# Survey of density, elastic constant C11 and maximum zone-centre phonon frequency without LO shift across crystals that contain lanthanum

Listed below are the density, elastic constant C11 and maximum zone-centre phonon frequency without LO shift of 14 crystals that contain lanthanum, as obtained from calculations at the PET-OMat-S level with UPET.

```
crystal    structure  density (g/cm³)  C11 (GPa)  max. phonon at Γ, no LO shift (cm⁻¹)
La3ScAg4       Im-3m            7.056       75.1                                118.58
NaLaSbI       P4/mmm            4.841       64.5                                118.72
LaZnAuBi2       P3m1            8.860       74.0                                146.53
La2Ge       P6_3/mmc            6.830       70.5                                149.16
LaNi3Pb2      P6/mmm           10.081      117.4                                211.95
LaYRh6Sn4     P6/mmm            9.077      186.7                                271.04
La2CdP2Te      P-6m2            4.612       59.8                                357.19
LaTaP2Cl2       R-3m            5.403       82.0                                373.66
LaMgNi2S6      Fm-3m            4.273      121.2                                394.40
LaFe3Si2      P6/mmm            6.777      174.2                                412.83
LaFeBi2O6         R3            7.652      138.4                                553.76
La2TiNiO6     P4/mmm            6.546      328.6                                703.29
LaHfTaO6        P312            7.545      264.7                                713.81
LaVBN         P4/nmm            6.289      219.8                                962.02
```

On the whole, a higher elastic constant C11 is accompanied by a higher maximum zone-centre phonon frequency without LO shift. La3ScAg4 and La2CdP2Te go against this tendency. La3ScAg4 has the higher elastic constant C11 of the two (75.1 GPa against 59.8 GPa). Yet its maximum zone-centre phonon frequency without LO shift is lower: 118.58 cm⁻¹ against 357.19 cm⁻¹. Of the crystals in the table, 3 contain oxygen. Their maximum zone-centre phonon frequency without LO shift averages 656.95 cm⁻¹, against 319.64 cm⁻¹ for the others.

Calculations of this kind do not establish whether all of these crystals can be made, and some of them exist only on paper.